# Calculated band gaps for crystals of space group P3m1 that contain sulfur

Listed here are 10 crystals of space group P3m1 that contain sulfur together with their band gaps, which were obtained from r2SCAN+rVV10 calculations in VASP. Before these calculations, the structures had been relaxed with rev-vdW-DF2. Mean atomic masses were obtained from the formulas and are not outputs of the calculations.

| crystal | mean atomic mass (u) | band gap (eV) |
|---|---|---|
| GaGe2SbS5 | 55 | 0.27 |
| Ga2Ge2Se2S3 | 60 | 0.00 |
| Ti3Se5S | 63 | 0.00 |
| Mo4Se3S5 | 65 | 0.15 |
| PtMoSnS6 | 67 | 0.00 |
| ZrSeS | 67 | 0.77 |
| Sn2SeS3 | 69 | 1.07 |
| MoSeS | 69 | 0.00 |
| HfSnSeS3 | 79 | 0.81 |
| NbW3SeS7 | 79 | 0.00 |

For these entries, knowing the mean atomic mass does not allow the band gap to be judged in any clear way. A mean band gap of 0.63 eV is found for the 3 entries that contain tin, while the remaining entries give 0.17 eV.